Calculated band gaps for crystals of space group C222

Below are the band gaps for 15 crystals of space group C222, calculated with HSE06 as implemented in VASP. The crystal structures were relaxed beforehand with r2SCAN. The mean atomic mass column comes straight from the chemical formula rather than from the calculations.

| crystal | band gap (eV) | mean atomic mass (u) |
|---|---|---|
| Zr3HfO8 | 5.66 | 48.35 |
| ZrHf2TiO8 | 4.56 | 52.01 |
| HfTi3O8 | 3.75 | 37.51 |
| ScNb2GaO8 | 3.33 | 35.71 |
| AlGa2In2P5 | 2.17 | 55.09 |
| Al4Cu2AsPSe4 | 1.95 | 54.73 |
| Sc4Cu2AsPSe4 | 1.45 | 60.72 |
| Y2Sc5AlN8 | 1.20 | 33.85 |
| Zr3HfS8 | 1.16 | 59.05 |
| AlGa5Sb6 | 0.98 | 92.18 |
| Ga4B2SbAsP4 | 0.85 | 51.76 |
| Zr3HfSe8 | 0.59 | 90.33 |
| CdHg3As8 | 0.00 | 109.46 |
| GaInSb2 | 0.00 | 107.02 |
| AuPdSn8 | 0.00 | 125.31 |

Crystals with a higher mean atomic mass tend to have a smaller band gap, though the trend is not strict. This does not hold for ZrHf2TiO8 and Y2Sc5AlN8: the mean atomic mass of ZrHf2TiO8 is higher (52.01 u compared with 33.85 u), but its band gap is larger, 4.56 eV against 1.20 eV. For Zr3HfO8 5.66 eV, Zr3HfS8 1.16 eV, Zr3HfSe8 0.59 eV the band gap goes down with each step down the group.